## Films that contain sulfur: calculated ionisation energy and minimum direct gap

For 13 films that contain sulfur, the ionisation energy and minimum direct gap were calculated with HSE06@PBE using GPAW, and the results are collected in the table below. Structural relaxation was carried out separately, using PBE, before the properties were calculated.

| crystal | crystal structure | film | ionisation energy (eV) | minimum direct gap (eV) |
|---|---|---|---|---|
| Cd3SeS2(11-20) | P3m1 | 8.5 Å | 6.5 | 2.3 |
| Ga2SeS2(100) | Imm2 | 7.5 Å | 6.8 | 3.3 |
| ZnCd2Se2S(010) | Cm | 4.2 Å | 6.5 | 3.0 |
| MgZn2SeS2(11-20) | P3m1 | 4.0 Å | 6.9 | 3.8 |
| ZnCdHg2S4(010) | Cm | 8.2 Å | 6.5 | 2.1 |
| CdS(10-10) | wurtzite | 10.9 Å | 6.6 | 2.3 |
| Hf2S3O(001) | P2_1 | 19.7 Å | 5.7 | 2.7 |
| ZnSO4(100) | I-4 | 10.0 Å | 9.7 | 6.2 |
| ZnBe3TeSe2S(010) | Cm | 11.4 Å | 6.4 | 2.5 |
| Ge2SnTe2S(010) | Cm | 4.2 Å | 5.2 | 1.6 |
| ZrSO(001) | P2_13 | 11.5 Å | 5.5 | 3.2 |
| ZnS(10-10) | wurtzite | 6.7 Å | 6.9 | 3.5 |
| LiAlS2(11-20) | R3m | 5.7 Å | 6.9 | 3.1 |

In terms of minimum direct gap, the extremes are ZnSO4(100) (6.2 eV) and Ge2SnTe2S(010) (1.6 eV). The minimum direct gap and the ionisation energy broadly move together: crystals with a larger minimum direct gap mostly show a higher ionisation energy. The tendency does not hold for ZrSO(001) and CdS(10-10). The minimum direct gap is 3.2 eV for ZrSO(001) and 2.3 eV for CdS(10-10), while the ionisation energy is 5.5 eV and 6.6 eV respectively, so the ionisation energy of ZrSO(001) is lower.